Using the unnamed code with HSE06, we computed the band gaps for a set of 14 crystals that contain yttrium, listed in the table that follows. Structural relaxation was done in a separate step with PBEsol, ahead of these calculations. The mean atomic mass in the table is not a calculated result but follows directly from each formula.

\begin{tabular}{lrrr}
\hline
crystal & structure & mean atomic mass (u) & band gap (eV) \\
\hline
LaY3O6 & P3m1 & 50.2 & 5.60 \\
YTaO4 & Pmma & 55.6 & 2.30 \\
YCu3Se3 & R-3 & 73.8 & 1.93 \\
YTaO4 & Imm2 & 55.6 & 5.95 \\
YScGa2SbN5 & Imm2 & 46.5 & 0.00 \\
YScN2 & P4/mmm & 40.5 & 0.95 \\
Y2CuO4 & I4/mmm & 43.6 & 0.00 \\
Y3Sc4InN8 & Pmmm & 42.1 & 1.24 \\
Na2CeYSe4 & C2/m & 73.9 & 2.73 \\
YAuS2 & R-3m & 87.5 & 2.76 \\
Y2ReO5 & P4/n & 55.5 & 1.98 \\
Y3AlN4 & R-3m & 43.7 & 1.30 \\
YSc4InN6 & Cm & 39.0 & 1.68 \\
Y2Sc4AlGaN8 & Cmmm & 35.4 & 1.46 \\
\hline
\end{tabular}

Of all the crystals, 6 contain nitrogen. Their mean band gap is 1.10 eV, against 2.91 eV for the remaining ones. Sorting the table by band gap shows that the mean atomic mass mostly increases along with it, in the sense that a larger band gap tends to go with a higher mean atomic mass. An exception to this trend shows up with YSc4InN6 and YScGa2SbN5. Although YSc4InN6 has the larger band gap of the two (1.68 eV against 0.00 eV), its mean atomic mass is lower, at 39.0 u against 46.5 u. The same happens with LaY3O6 and YCu3Se3. Although LaY3O6 has the larger band gap of the two (5.60 eV versus 1.93 eV), its mean atomic mass is lower, with 50.2 u for LaY3O6 against 73.8 u for YCu3Se3.